The minimum direct gap and lattice parameter a of 8 crystals of space group I-4m2 were computed in the unnamed code at the r2SCAN+D4 level and are listed here.

<table>
<tr><th>crystal</th><th>minimum direct gap (eV)</th><th>a (Å)</th></tr>
<tr><td>Mg2Zn3SeS4</td><td>3.0</td><td>3.9014</td></tr>
<tr><td>Mg2Cd3S5</td><td>2.4</td><td>4.0874</td></tr>
<tr><td>Mg2Cd3Te5</td><td>1.9</td><td>4.6000</td></tr>
<tr><td>Mg2Cd3Se5</td><td>1.8</td><td>4.2774</td></tr>
<tr><td>Zn3Cd2SeS4</td><td>1.8</td><td>3.9416</td></tr>
<tr><td>Al2In3As5</td><td>0.9</td><td>4.1788</td></tr>
<tr><td>Al2In3N5</td><td>0.9</td><td>3.3397</td></tr>
<tr><td>In3AsP2</td><td>0.7</td><td>4.2121</td></tr>
</table>

The minimum direct gap does not follow the lattice parameter a in any clear way here. A mean lattice parameter a of 4.2266 Å holds for the 4 crystals that contain cadmium. The remaining ones average 3.9080 Å. For Mg2Zn3SeS4, the lattice parameter a is 3.9014 Å and the minimum direct gap 3.0 eV. For Zn3Cd2SeS4, these are 3.9416 Å and 1.8 eV, close in the first but not in the second. Down the group, the lattice parameter a rises without a break: Mg2Cd3S5 4.0874 Å, Mg2Cd3Se5 4.2774 Å, Mg2Cd3Te5 4.6000 Å.